This log entry collects the Debye temperature and elastic constant C13 of 10 crystals that contain oxygen, calculated at the SevenNet-l3i5 level in SevenNet.

| crystal | elastic Debye temperature (K) | C13 (GPa) |
|---|---|---|
| Mg3Al2O6 (R3m) | 627.4 | 92 |
| Sc2AlInO6 (R3) | 605.2 | 106 |
| W2SiGeO8 (I-4) | 448.5 | 168 |
| Ga2CO (P3m1) | 447.6 | 79 |
| ZrTiPb2O6 (P4/mmm) | 437.6 | 99 |
| Zn2GePbO6 (R3) | 423.3 | 103 |
| Mg4NbInO8 (I-4) | 389.0 | 70 |
| TiAlBi2O6 (R3) | 328.2 | 61 |
| Ag8O3F (P-3m1) | 240.8 | 85 |
| Sr6GaBiO2 (P4/mmm) | 205.7 | 16 |

At the top of the range sits W2SiGeO8, with an elastic constant C13 of 168 GPa. Sr6GaBiO2 is at the bottom with 16 GPa. Crystals with a higher Debye temperature tend to have a higher elastic constant C13 as well, though not in every case. Compared with W2SiGeO8, Mg3Al2O6 has a higher Debye temperature, 627.4 K against 448.5 K, and nevertheless a lower elastic constant C13, 92 GPa against 168 GPa. One more exception: Ga2CO has a higher Debye temperature than Zn2GePbO6 (447.6 K against 423.3 K), and yet its elastic constant C13 of 79 GPa is lower than Zn2GePbO6's 103 GPa. A pair worth recording: W2SiGeO8 and Ga2CO, nearly matched in Debye temperature (448.5 K, 447.6 K) but clearly apart in elastic constant C13 (168 GPa, 79 GPa).